Calculation results for crystals that contain nitrogen, density and mean nearest-neighbour distance

This table holds calculated density and mean nearest-neighbour distance for 13 crystals that contain nitrogen. The method was SevenNet-0, run in SevenNet. The column of mean atomic mass is not output of the calculations. It is taken from the formula.

```
crystal           density (g/cm³)  mean nearest-neighbour distance (Å)  mean atomic mass (u)
HfWN2 (P-3m1)              15.200                                2.209                    98
Ta2NbN3 (P-62m)            11.883                                2.125                    83
CrMo5N6 (C2/m)              8.544                                2.133                    51
NaTaN2 (R-3m)               7.874                                2.222                    58
Nb2CN (Pnnm)                7.856                                2.217                    53
Mn3GaN (Pm-3m)              7.646                                2.046                    50
Zr2SeN (R-3m)               7.017                                2.438                    69
YAlGa6N8 (C2/m)             6.507                                2.057                    40
Sc3GaInN5 (I4mm)            5.640                                2.205                    39
Ba2ZnN2 (I4/mmm)            5.266                                2.172                    74
Si3Ge3N8 (Cc)               4.213                                1.762                    30
Mg2SbN3 (Cmc2_1)            4.198                                2.033                    35
Al4As3N (I-42m)             3.696                                2.158                    43
```

HfWN2 has the highest density in the table, at 15.200 g/cm³. Al4As3N has the lowest, at 3.696 g/cm³. Where the mean atomic mass is higher, the density is mostly higher too. Check Ba2ZnN2 and CrMo5N6 for yourself. Ba2ZnN2 has the higher mean atomic mass (74 u, against 51 u for CrMo5N6), yet its density (5.266 g/cm³) is lower than that of CrMo5N6 (8.544 g/cm³). Compared with CrMo5N6, Ba2ZnN2 has heavier atoms. It is nevertheless the less dense crystal. Its atoms are spread out more, at 23.2 Å³ per atom against 10.0 Å³. Density depends on mean atomic mass and volume per atom, and here the volume dominates.